## Band gap and effective electron mass for a set of crystals that contain lanthanum

Calculations with PBEsol in SIESTA gave the band gap and effective electron mass of 11 crystals that contain lanthanum, which are listed here. All structures were relaxed with PBE before these calculations. The mean atomic mass in the table is taken from the chemical formula, not from the calculations.

| crystal | mean atomic mass (u) | band gap (eV) | electron mass (mₑ) |
|---|---|---|---|
| KLaSn2O6 (Amm2) | 51.1 | 0.8 | 0.166 |
| La2ScAlO6 (P4/mmm) | 44.6 | 2.9 | 0.591 |
| LaYAl2O6 (Pm) | 37.8 | 2.1 | 0.481 |
| LaAl2BiO6 (P4/mmm) | 49.8 | 2.8 | 0.404 |
| LaYSc2O6 (Pm) | 41.4 | 3.2 | 1.070 |
| LaYGa2O6 (P4/mmm) | 46.3 | 2.9 | 0.537 |
| RbLaZrHfO6 (Amm2) | 59.0 | 3.1 | 0.707 |
| LaAl2BiO6 (P-3m1) | 49.8 | 2.1 | 0.446 |
| La2ScGaO6 (P4/mmm) | 48.8 | 2.9 | 0.619 |
| La2ScInO6 (P4/mmm) | 53.4 | 2.5 | 0.795 |
| LaAl2BiO6 (I-42m) | 49.8 | 2.4 | 0.299 |

LaYSc2O6 shows the largest effective electron mass, 1.070 mₑ, while KLaSn2O6 shows the smallest effective electron mass, 0.166 mₑ. Crystals with a larger band gap tend to have a larger effective electron mass. La2ScAlO6 and La2ScInO6 run against this tendency: La2ScAlO6 has the larger band gap (2.9 eV against 2.5 eV), yet its effective electron mass is smaller (0.591 mₑ against 0.795 mₑ). Down one group of the periodic table, the series La2ScAlO6 0.591 mₑ, La2ScGaO6 0.619 mₑ, La2ScInO6 0.795 mₑ shows an effective electron mass that rises step by step.